I ran PBE calculations in GPAW for 9 films that contain cobalt, and the table gives the resulting work function and mean nearest-neighbour distance.

```
crystal,crystal structure,film,work function (eV),mean nearest-neighbour distance (Å)
FeCoB2(100),Pmn2_1,9.0 Å,5.0,1.9397
NaCoO2(11-20),R-3m,4.4 Å,3.5,1.9809
TiCoSi(001),Pnma,10.3 Å,3.8,2.3692
CoGe(100),C2/m,11.6 Å,4.5,2.3731
Fe2CoCu(110),Pmmm,4.2 Å,4.7,2.3917
Al3Co2Ag2(010),Cm,4.3 Å,4.2,2.4409
CoCu(100),C2/m,16.5 Å,4.8,2.4498
Ta2Co(101),I4/mcm,7.7 Å,4.3,2.4950
BaCoCuAs2(100),I-4m2,8.3 Å,3.7,2.5345
```

Of the crystals listed, FeCoB2(100) has the largest work function, at 5.0 eV, while NaCoO2(11-20) has the smallest, at 3.5 eV. The mean nearest-neighbour distance does not follow the work function in any recognisable pattern here.